# Comparing films with (10-10) faces by minimum direct gap, electron affinity and ionisation energy

Here we collect 8 films with (10-10) faces and their minimum direct gap, electron affinity and ionisation energy. Every value was calculated with HSE06, using VASP. The structures used here come from an earlier relaxation with r2SCAN.

| crystal | crystal structure | film | minimum direct gap (eV) | electron affinity (eV) | ionisation energy (eV) |
|---|---|---|---|---|---|
| SiC(10-10) | wurtzite | 10.7 Å, H-capped | 4.09 | 1.84 | 5.562 |
| AlAs(10-10) | wurtzite | 10.4 Å | 2.41 | 3.53 | 5.786 |
| ZnHgS2(10-10) | P6_3mc | 3.4 Å | 2.36 | 3.66 | 6.019 |
| InSb(10-10) | wurtzite | 8.0 Å | 1.35 | 3.68 | 4.956 |
| GaSb(10-10) | wurtzite | 14.9 Å | 1.20 | 3.77 | 4.800 |
| MgTe(10-10) | NiAs type | 7.2 Å | 2.60 | 3.89 | 6.109 |
| AlInCu2O4(10-10) | P-3m1 | 13.3 Å | 2.20 | 3.98 | 5.630 |
| MgPb3S4(10-10) | R-3m | 5.8 Å | 1.30 | 4.24 | 5.162 |

There is a rough trend that the minimum direct gap is larger where the ionisation energy is higher. ZnHgS2(10-10) and SiC(10-10) go the other way. Although the ionisation energy of ZnHgS2(10-10) (6.019 eV) is higher than that of SiC(10-10) (5.562 eV), the minimum direct gap of ZnHgS2(10-10) (2.36 eV) is smaller than that of SiC(10-10) (4.09 eV). SiC(10-10) comes out with the largest minimum direct gap, at 4.09 eV, while GaSb(10-10) has the smallest minimum direct gap, at 1.20 eV.